For 16 crystals of space group Fm-3m I computed the elastic constant C12, Debye temperature and minimum optical phonon frequency with PBEsol. The calculations were carried out in VASP, and the table summarizes the results.

```
crystal     C12 (GPa)  elastic Debye temperature (K)  min. optical phonon at Γ (cm⁻¹)
BaSrTi2O6      107.63                         651.79                             −133
CaGe2PbO6      124.43                         595.00                             −178
TiRh7          200.12                         519.42                              123
Ba2MgTeO6       84.75                         487.74                              123
SrHf2CdO6       82.87                         465.63                             −275
Mg2Sc6O         47.75                         455.17                               61
CoPt7          231.90                         291.69                               77
NaTl2RhF6       29.55                         229.22                               38
Rb2SeCl6         9.87                         173.05                               38
Cs2NiF6         14.39                         166.71                               63
Cs2AgAsBr6      19.30                         166.60                               26
Cs2PdF6         12.53                         154.68                               60
Cs2TeCl6         7.81                         138.72                               44
Rb2PdBr6        10.88                         132.25                               24
Tl2SnF6         16.47                         120.86                              −50
Cs2SnI6          9.31                          99.05                               10
```

As a rule, though not without exception, a crystal with a higher elastic constant C12 also has a higher Debye temperature here. I find a departure from this tendency in Tl2SnF6 and Rb2SeCl6. The elastic constant C12 is 16.47 GPa for Tl2SnF6 and 9.87 GPa for Rb2SeCl6, so it is higher for Tl2SnF6, yet the Debye temperature of Tl2SnF6, 120.86 K, is lower than the 173.05 K of Rb2SeCl6. A further exception is found for CoPt7 and BaSrTi2O6: CoPt7 has the higher elastic constant C12 (231.90 GPa against 107.63 GPa), yet its Debye temperature of 291.69 K is lower than the 651.79 K of BaSrTi2O6. I find a mean Debye temperature of 531.07 K for the 5 crystals that contain oxygen, and of 199.30 K for the rest. Some of the phonon frequencies in the table are negative. These denote imaginary frequencies, and they show that the corresponding structure is not stable in this form.